Logged here are 12 crystals that contain cadmium with their density, volume per atom and band gap, computed at the HSE06 level using VASP 6.6.1. The column of mean atomic mass comes from the chemical formula, not from the calculations.

| crystal | structure | density (g/cm³) | volume per atom (Å³) | band gap (eV) | mean atomic mass (u) |
|---|---|---|---|---|---|
| CdSnSb2 | I-42d | 5.67 | 34.748 | 0.171 | 119 |
| CdAg2SnTe3S | Cc | 5.67 | 31.530 | 0.634 | 108 |
| CdO | P6_3/mmc | 6.87 | 15.516 | 1.088 | 64 |
| Cd2Si2SbAs3 | C2 | 5.13 | 25.389 | 1.165 | 78 |
| ZnCd3Se3S | Amm2 | 5.24 | 26.586 | 1.538 | 84 |
| Cd4TeSeS2 | I-4 | 5.23 | 28.605 | 1.674 | 90 |
| Cd4SeS3 | Cm | 4.91 | 26.400 | 1.934 | 78 |
| NaAlCd2Te4 | I-42m | 4.68 | 34.832 | 2.000 | 98 |
| CdP2 | Pna2_1 | 4.12 | 23.428 | 2.135 | 58 |
| MgCdTe2 | R3m | 4.71 | 34.535 | 2.158 | 98 |
| Be4CdSe3S2 | I-4m2 | 4.19 | 17.826 | 3.038 | 45 |
| CaCdF4 | P4/mmm | 4.67 | 13.542 | 6.263 | 38 |

The largest volume per atom in the table belongs to NaAlCd2Te4 (34.832 Å³), and the smallest to CaCdF4 (13.542 Å³). There is a general tendency in the table for a higher mean atomic mass to go with a larger volume per atom, although it does not hold for every pair. Compare CdAg2SnTe3S and NaAlCd2Te4. Although CdAg2SnTe3S has the higher mean atomic mass (108 u, with 98 u for NaAlCd2Te4), its volume per atom is smaller, at 31.530 Å³ against 34.832 Å³. Mean volume per atom: 32.376 Å³ for the 4 crystals that contain tellurium, 22.929 Å³ for all the others.